A computational survey of formation energy, density and volume per atom in crystals that contain zirconium

I calculated the formation energy, density and volume per atom of 14 crystals that contain zirconium with r2SCAN in VASP and list the results in the table below.

| crystal | structure | formation energy (eV/atom) | density (g/cm³) | volume per atom (Å³) |
|---|---|---|---|---|
| ZrSiO4 | P-6m2 | −3.24 | 2.2 | 23.32 |
| ZrHfSn2O8 | P2 | −2.84 | 7.3 | 12.10 |
| ZrHfCd2O6 | Fm-3m | −2.49 | 7.2 | 13.59 |
| ZrNb2Pb3O9 | P4/mmm | −2.38 | 8.4 | 13.72 |
| ZrHfTiN3 | C2/m | −1.89 | 9.0 | 11.09 |
| Zr2NbN3 | P-3m1 | −1.72 | 7.6 | 11.60 |
| ZrHf2TiC2N2 | P4/mmm | −1.58 | 9.7 | 11.69 |
| Zr3O | P6_322 | −1.55 | 6.7 | 17.97 |
| ZrVN2 | P3m1 | −1.50 | 6.8 | 10.41 |
| Zr3HfSi4Se4 | I4mm | −1.18 | 6.4 | 19.01 |
| Zr2WMo3N6 | Cm | −0.85 | 9.5 | 10.80 |
| Zr4WSi5 | R-3m | −0.50 | 6.1 | 18.80 |
| ZrW4N5 | I4/m | −0.38 | 13.8 | 10.78 |
| ZrSiC2 | Pm | −0.25 | 4.7 | 12.63 |

Across the table, the density and the volume per atom broadly move in opposite directions. An exception: ZrHf2TiC2N2 has a higher density than ZrVN2 (9.7 g/cm³ against 6.8 g/cm³), yet its volume per atom of 11.69 Å³ is larger than the 10.41 Å³ of ZrVN2.

Although ZrHf2TiC2N2 has the larger volume per atom, it is the denser of the two, because its atoms are heavier on average: 69 u against 43 u for ZrVN2. Since density is the mean atomic mass divided by the volume per atom, this mass difference fully accounts for the result. I find a similar density for Zr3O and ZrVN2, 6.7 g/cm³ against 6.8 g/cm³, while the volume per atom separates them clearly, 17.97 Å³ against 10.41 Å³. I find a mean density of 4.8 g/cm³ for the 4 crystals that contain silicon, and of 8.6 g/cm³ for all others. The density ranges from 2.2 g/cm³ for ZrSiO4 to 13.8 g/cm³ for ZrW4N5.